Surface energy, density of states near the Fermi level and mean nearest-neighbour distance of films with (110) faces

For 9 films with (110) faces we calculated the surface energy, density of states near the Fermi level and mean nearest-neighbour distance with r2SCAN in VASP, and the table collects those values.

```
crystal       crystal structure    film  surface energy (J/m²)  DOS within 0.2 eV of the Fermi level (states/eV per atom)  mean nearest-neighbour distance (Å)
Zr2AsN(110)              P4/mmm   5.0 Å                    0.0                                                      0.457                                2.305
AuSn(110)                P4/mmm  14.6 Å                    0.4                                                      0.398                                2.965
LiIn(110)             CsCl type   4.7 Å                    0.5                                                      0.305                                2.978
CaHg(110)             CsCl type   7.9 Å                    0.7                                                      0.668                                3.206
Nb2VCN2(110)             I4/mmm   6.5 Å                    1.5                                                      0.628                                2.071
FeSi2(110)             fluorite   3.8 Å                    1.6                                                      0.423                                2.265
HfRu(110)             CsCl type   4.5 Å                    2.4                                                      0.633                                2.635
WSi2(110)                I4/mmm   6.8 Å                    2.4                                                      0.691                                2.525
Nb2PtRu(110)             P4/mmm   8.1 Å                    2.5                                                      0.918                                2.666
```

- Mean nearest-neighbour distance and surface energy don't seem to be connected in any clear way for these crystals.
- The mean nearest-neighbour distance spans from 2.071 Å for Nb2VCN2(110) up to 3.206 Å for CaHg(110).
- Compare Zr2AsN(110) and FeSi2(110). Their mean nearest-neighbour distance is nearly the same, 2.305 Å and 2.265 Å, but their surface energy differs clearly, 0.0 J/m² against 1.6 J/m².